**Films with (100) faces, calculated minimum direct gap and surface energy**

Using the unnamed code with PBE, we computed the minimum direct gap and surface energy of 14 films with (100) faces. The table gives the values.

| crystal | crystal structure | film | minimum direct gap (eV) | surface energy (J/m²) |
|---|---|---|---|---|
| Mg2SnO4(100) | Pbam | 5.2 Å | 2.17 | 1.415 |
| BAsO4(100) | I-4 | 4.6 Å | 2.83 | 1.319 |
| Al2O3(100) | Pbcn | 7.1 Å | 3.98 | 1.235 |
| La4S3N2(100) | Pnnm | 13.6 Å | 0.87 | 1.005 |
| Sr2TiSnO6(100) | I4/m | 8.5 Å | 2.47 | 0.950 |
| Na3BiO4(100) | I-42m | 7.9 Å | 0.67 | 0.696 |
| Ga3As2P(100) | Imm2 | 8.0 Å | 1.33 | 0.605 |
| CaH2(100) | Pnma | 14.8 Å | 3.41 | 0.538 |
| CdSn2O3(100) | C2/m | 13.7 Å | 1.28 | 0.461 |
| TaVO5(100) | Pmn2_1 | 3.8 Å | 2.23 | 0.447 |
| CdSO4(100) | Pmn2_1 | 13.1 Å | 3.08 | 0.314 |
| GaCuS2(100) | Pmn2_1 | 7.5 Å | 1.21 | 0.281 |
| SrClF(100) | P4/nmm | 4.2 Å | 5.68 | 0.216 |
| Sc2GeTe3Se(100) | Imm2 | 11.6 Å | 0.92 | 0.070 |

We found no clear connection between the minimum direct gap and the surface energy of these crystals.